Here we give calculated density, Fermi velocity, maximum zone-centre phonon frequency without LO shift and volume per atom for 7 crystals of space group F-43m. All values come from WC runs in SIESTA 5.4.2.

```
crystal,density (g/cm³),mean Fermi velocity (×10⁵ m/s),"max. phonon at Γ, no LO shift (cm⁻¹)",volume per atom (Å³)
CuAgPdSb,9.948,8.5,154.21,16.7
AlNiCu2,7.548,8.1,330.28,11.7
CuAgPdBi,11.374,8.0,137.72,17.8
Ni2AuSn,12.246,5.8,195.81,14.7
Ni2AgSn,9.870,5.8,204.21,14.5
Ni2PdSn,10.264,5.1,218.59,13.9
CoNi2Sn,9.776,2.1,257.15,12.5
```

- Of all entries, Ni2AuSn has the highest density, at 12.246 g/cm³, and AlNiCu2 the lowest, at 7.548 g/cm³.
- On the whole, entries whose maximum zone-centre phonon frequency without LO shift is higher show a lower density.
- Despite a maximum zone-centre phonon frequency without LO shift of 195.81 cm⁻¹, higher than the 154.21 cm⁻¹ of CuAgPdSb, Ni2AuSn has a density of 12.246 g/cm³, which is higher than the 9.948 g/cm³ of CuAgPdSb.